Calculated density of states near the Fermi level, maximum zone-centre phonon frequency without LO shift and volume per atom for crystals of two elements

I used SIESTA 5.4.2 with vdW-DF-cx to calculate the density of states near the Fermi level, maximum zone-centre phonon frequency without LO shift and volume per atom of the 7 crystals of two elements in this table.

```
crystal    structure  DOS within 0.2 eV of the Fermi level (states/eV per atom)  max. phonon at Γ, no LO shift (cm⁻¹)  volume per atom (Å³)
HfNi2    cubic Laves                                                        0.6                                   375                 13.40
HfCd2    cubic Laves                                                        1.2                                   284                 20.28
WMo             Cmme                                                        0.6                                   260                 15.71
PtSe2      CdI2 type                                                        0.2                                   221                 20.81
Zr2Ni         I4/mcm                                                        1.0                                   213                 17.81
GaGe     zinc blende                                                        0.6                                   188                 23.99
YHg        CsCl type                                                        1.2                                   120                 24.20
```

The volume per atom ranges from 13.40 Å³ for HfNi2 to 24.20 Å³ for YHg. Sorting by maximum zone-centre phonon frequency without LO shift roughly reverses the order by volume per atom, since higher maximum zone-centre phonon frequencies without LO shift tend to come with smaller volumes per atom. I note HfCd2 against WMo as an exception: the maximum zone-centre phonon frequency without LO shift is 284 cm⁻¹ vs. 260 cm⁻¹, so the maximum zone-centre phonon frequency without LO shift of HfCd2 is higher, while its volume per atom, 20.28 Å³, is larger than the 15.71 Å³ I get for WMo.